Point defects in crystals that contain molybdenum: distance to the site's neighbours and change in volume per atom

Below are the distance to the site's neighbours and change in volume per atom of 14 point defects in crystals that contain molybdenum. All values were calculated with r2SCAN+D3(BJ) in the unnamed code.

```
crystal    crystal structure                      defect  mean distance to neighbours (Å)  change in volume (%)
W2Mo2TeS7               P3m1   N-doped, cell of 36 atoms                           2.0068                  −1.1
Ga2Mo2C             P6_3/mmc                       25% V                           2.0161                  −2.9
W3MoS8                  Pmm2  As-doped, cell of 24 atoms                           2.5198                  −0.1
WMoS4                     Cm  As-doped, cell of 36 atoms                           2.5335                  −0.4
Mo2SBr2                 Cmcm  Se-doped, cell of 30 atoms                           2.5387                  −1.7
NbWMo2S8               P-6m2  In-doped, cell of 48 atoms                           2.5405                   1.8
TiPdMoS6                  Cm  As-doped, cell of 27 atoms                           2.5583                   1.0
NbMoS4                    Cm  As-doped, cell of 36 atoms                           2.5718                  −0.1
TaW2MoS8                Pmm2  As-doped, cell of 24 atoms                           2.5750                   0.8
NbMoSeS3                P3m1  Br-doped, cell of 24 atoms                           2.6211                   0.7
Mo4Se5S3                  Cm  Sb-doped, cell of 24 atoms                           2.6309                   3.8
MoSe2               P6_3/mmc                    12.5% Ca                           2.7068                   3.8
Mo3TeSeS4                 Cm   I-doped, cell of 45 atoms                           2.7232                   2.6
GaMo2C              P6_3/mmc  Sn-doped, cell of 32 atoms                           2.9371                   1.6
```

The change in volume per atom and the distance to the site's neighbours tend to rise together: a larger change in volume per atom usually goes with a larger distance to the site's neighbours. An exception is In-doped NbWMo2S8, whose change in volume per atom of 1.8 % is larger than that of Br-doped NbMoSeS3 (0.7 %), while its distance to the site's neighbours, 2.5405 Å, is smaller than that of Br-doped NbMoSeS3, 2.6211 Å. The distance to the site's neighbours ranges from 2.0068 Å for N-doped W2Mo2TeS7 to 2.9371 Å for Sn-doped GaMo2C.